The values of volume per atom, density and maximum zone-centre phonon frequency without LO shift shown here for 12 crystals of space group Cmm2 come from MACE-MPA-0 calculations carried out in MACE 0.3.16. The column for mean atomic mass is derived from the formula alone and is not a calculated result.

```
crystal,volume per atom (Å³),mean atomic mass (u),density (g/cm³),"max. phonon at Γ, no LO shift (cm⁻¹)"
Si5Ge3,21.4,44.8,3.48,406.7
SiGeSn2S8,21.7,49.6,3.79,350.7
Ti2NbVO8,11.2,30.6,4.53,762.6
SiGeSn2Se8,25.8,80.8,5.21,256.8
SiGeSn2O8,10.6,38.8,6.07,800.2
MnFe7B4,9.0,40.8,7.56,518.9
HfWGe2O8,11.1,53.0,7.93,732.7
TaAu3Te2S2,28.4,136.4,7.96,325.5
Mn3Fe5,11.2,55.5,8.23,241.9
Hf2NbMoC4,12.0,74.2,10.24,519.8
Zr2HfTa5Si4,17.2,114.8,11.09,314.9
Pd5Pt3,15.5,139.7,15.00,208.8
```

A higher mean atomic mass tends to go with a lower maximum zone-centre phonon frequency without LO shift, although not in every case. Comparing TaAu3Te2S2 and Mn3Fe5 shows an exception. The mean atomic mass is higher for TaAu3Te2S2 (136.4 u) than for Mn3Fe5 (55.5 u). The maximum zone-centre phonon frequency without LO shift, however, is higher for TaAu3Te2S2 (325.5 cm⁻¹) than for Mn3Fe5 (241.9 cm⁻¹). Taking only the 3 crystals that contain oxygen, the mean maximum zone-centre phonon frequency without LO shift is 765.2 cm⁻¹. For the others it is 349.3 cm⁻¹.